### Computed volume per atom and minimum optical phonon frequency for crystals of space group P-6m2 that contain oxygen

For 9 crystals of space group P-6m2 that contain oxygen, the volume per atom and minimum optical phonon frequency come from calculations with SevenNet-l3i5 in SevenNet 0.13.0. The table collects them.

| crystal | volume per atom (Å³) | min. optical phonon at Γ (cm⁻¹) |
|---|---|---|
| Al2TlCuO4 | 11.806 | 28 |
| NaYMn2O6 | 11.457 | −249 |
| RbYMn2O6 | 12.987 | −280 |
| LuY2ScO6 | 14.355 | 71 |
| MgCuO2 | 11.216 | 190 |
| SrSn2PbO6 | 15.765 | −177 |
| Y2ScAlO6 | 12.999 | 99 |
| NaSrCO3F | 15.960 | −118 |
| SrTi2PbO6 | 13.998 | −174 |

Of all crystals in the table, MgCuO2 has the highest minimum optical phonon frequency and RbYMn2O6 the lowest. The data give no clear trend between the volume per atom and the minimum optical phonon frequency. With almost equal volumes per atom (12.987 Å³ and 12.999 Å³), RbYMn2O6 and Y2ScAlO6 still differ clearly in minimum optical phonon frequency: −280 cm⁻¹ against 99 cm⁻¹. In the table of phonon frequencies, a negative value stands for an imaginary frequency. An imaginary frequency means that the structure is not stable in this form. The calculations give no answer on whether all these crystals can be made. Some of them are only hypothetical.